This table collects calculated gap between filled and empty levels and maximum atomic spin moment for 13 ruthenium-doped crystals, obtained with r2SCAN as implemented in VASP 6.6.1.

```json
[
  {"crystal": "CdTe", "crystal structure": "zinc blende", "defect": "Ru-doped, cell of 32 atoms", "gap between filled and empty levels (eV)": 0.00, "max. spin moment of an atom (μB)": 1.514},
  {"crystal": "AlGa2InAs4", "crystal structure": "R3m", "defect": "Ru-doped, cell of 48 atoms", "gap between filled and empty levels (eV)": 0.00, "max. spin moment of an atom (μB)": 0.622},
  {"crystal": "ZnTe", "crystal structure": "zinc blende", "defect": "Ru-doped, cell of 32 atoms", "gap between filled and empty levels (eV)": 0.00, "max. spin moment of an atom (μB)": 1.469},
  {"crystal": "GaSb", "crystal structure": "zinc blende", "defect": "Ru-doped, cell of 32 atoms", "gap between filled and empty levels (eV)": 0.00, "max. spin moment of an atom (μB)": 0.563},
  {"crystal": "GaN", "crystal structure": "zinc blende", "defect": "Ru-doped, cell of 32 atoms", "gap between filled and empty levels (eV)": 0.00, "max. spin moment of an atom (μB)": 0.571},
  {"crystal": "Cu2O", "crystal structure": "Pn-3m", "defect": "Ru-doped, cell of 24 atoms", "gap between filled and empty levels (eV)": 0.06, "max. spin moment of an atom (μB)": 1.898},
  {"crystal": "CuSbS2", "crystal structure": "Pnma", "defect": "Ru-doped, cell of 32 atoms", "gap between filled and empty levels (eV)": 0.13, "max. spin moment of an atom (μB)": 0.660},
  {"crystal": "Re2MoSe4", "crystal structure": "P1", "defect": "Ru-doped, cell of 28 atoms", "gap between filled and empty levels (eV)": 0.27, "max. spin moment of an atom (μB)": 0.519},
  {"crystal": "YVO4", "crystal structure": "I4_1/amd", "defect": "Ru-doped, cell of 36 atoms", "gap between filled and empty levels (eV)": 0.34, "max. spin moment of an atom (μB)": 0.685},
  {"crystal": "MgRh2O4", "crystal structure": "spinel", "defect": "Ru-doped, cell of 28 atoms", "gap between filled and empty levels (eV)": 0.54, "max. spin moment of an atom (μB)": 0.832},
  {"crystal": "V2O5", "crystal structure": "Pmmn", "defect": "Ru-doped, cell of 28 atoms", "gap between filled and empty levels (eV)": 0.64, "max. spin moment of an atom (μB)": 0.543},
  {"crystal": "KNbO3", "crystal structure": "R3m", "defect": "Ru-doped, cell of 35 atoms", "gap between filled and empty levels (eV)": 1.34, "max. spin moment of an atom (μB)": 1.879},
  {"crystal": "HfSiO4", "crystal structure": "I4_1/amd", "defect": "Ru-doped, cell of 48 atoms", "gap between filled and empty levels (eV)": 1.37, "max. spin moment of an atom (μB)": 2.954}
]
```

In this set of crystals, the gap between filled and empty levels does not follow the maximum atomic spin moment in any clear way. A mean gap between filled and empty levels of 0.72 eV holds for the 6 crystals that contain oxygen, against 0.06 eV for all others.